The density, volume per atom and net spin moment per atom of crystals of four elements

In this example, VASP and rSCAN were used to calculate the density, volume per atom and net spin moment per atom for 12 crystals of four elements, and the results are collected in the table below. Strictly speaking, the mean atomic mass is not a result of these calculations but a value that follows from the formula.

```
crystal             density (g/cm³)  mean atomic mass (u)  volume per atom (Å³)  net moment per atom (μB)
CrFeAuPt (Pmm2)              13.919                   125                  14.9                      0.00
CrFePdPt (Pmm2)              11.971                   102                  14.2                      0.00
CrFeNiPt (Pmm2)              11.694                    90                  12.8                      0.01
BaSrRu2O6 (Imm2)              6.919                    52                  12.6                      0.40
HfTiV2O8 (C222)               5.410                    38                  11.7                      0.17
FeCoSiGe (P2_1)               7.790                    54                  11.5                      0.28
BaZrFe2O6 (P4/mmm)            6.412                    44                  11.3                      0.78
TiNb4C2N3 (P-6m2)             7.260                    49                  11.1                      0.02
GdNi2B2C (I4/mmm)             7.868                    51                  10.8                      1.20
Li2AlFeO4 (Pmn2_1)            3.208                    20                  10.4                      0.62
Li2MnAlO4 (Pmn2_1)            3.211                    20                  10.3                      0.50
MgZnNi4O8 (I-4)               5.482                    32                   9.8                      0.29
```

Look at FeCoSiGe next to BaZrFe2O6. Both have about the same volume per atom (11.5 Å³ against 11.3 Å³), but the net spin moment per atom is 0.28 μB for FeCoSiGe and 0.78 μB for BaZrFe2O6. Next, compare volume per atom and net spin moment per atom. In this table, a larger volume per atom usually goes along with a smaller net spin moment per atom. Not every pair follows it. Compare BaSrRu2O6 and TiNb4C2N3: the volume per atom of BaSrRu2O6 is 12.6 Å³, that of TiNb4C2N3 is 11.1 Å³, but for the net spin moment per atom we find 0.40 μB for BaSrRu2O6 and 0.02 μB for TiNb4C2N3, so the net spin moment per atom of BaSrRu2O6 is larger. The 3 crystals that contain chromium have a mean net spin moment per atom of 0.00 μB. For the others, the mean is 0.47 μB.